The formation energy and density of states near the Fermi level of 11 crystals of space group I4/mcm were calculated with PBE, using SIESTA, and are collected in the table.

```
crystal,formation energy (eV/atom),DOS within 0.2 eV of the Fermi level (states/eV per atom)
CuIr2,0.41,1.5
Sc2Co,-0.24,1.2
CuRu2,0.44,1.2
Zr2Ni,-0.32,1.1
Ta2Ni,-0.24,1.0
W2B,-0.28,0.6
PdPb2,-0.20,0.5
AgAs2,0.27,0.4
Al2Pt,-0.68,0.4
Zn2Ag,0.19,0.3
AgAu2,0.19,0.3
```

The 3 crystals that contain silver have a mean density of states near the Fermi level of 0.3 states/eV per atom, the others one of 0.9 states/eV per atom. Within the present data, the formation energy gives no clear indication of the density of states near the Fermi level.